# Crystals of space group Fd-3m: elastic constant C11 and shear modulus from calculation

UPET calculations at the PET-OMAD-S level supplied the elastic constant C11 and shear modulus of the 11 crystals of space group Fd-3m collected here. The mean atomic mass is not a calculated result. It follows directly from the chemical formula.

```
crystal  mean atomic mass (u)  C11 (GPa)  shear modulus (GPa)
VW                     117.39        327                 64.5
CsW2N6                  64.96        118                 31.6
LiGa                    38.33         62                 26.0
Ni3O4                   34.30        239                 24.7
NbW                    138.37        317                 67.0
Ti2C                    35.91        198                 85.1
Ge3N4                   39.13        359                157.1
CsW2S6                  76.99        103                 39.6
Ge3As4                  73.94         73                 13.0
Ge2C                    52.42        122                 57.4
Ge3P4                   48.83         95                 21.5
```

- No other crystal in the table reaches the shear modulus of Ge3N4, 157.1 GPa, and none falls below that of Ge3As4, 13.0 GPa.
- Sorting the table by elastic constant C11 reveals a broad trend: crystals with a higher elastic constant C11 mostly have a higher shear modulus too.
- The rule does not hold for every pair. Ni3O4 has a higher elastic constant C11 than CsW2S6 (239 GPa against 103 GPa), yet a lower shear modulus (24.7 GPa against 39.6 GPa).
- The same holds for VW compared with Ti2C. Although VW has a higher elastic constant C11 (327 GPa versus 198 GPa), its shear modulus of 64.5 GPa is lower than the value of 85.1 GPa for Ti2C.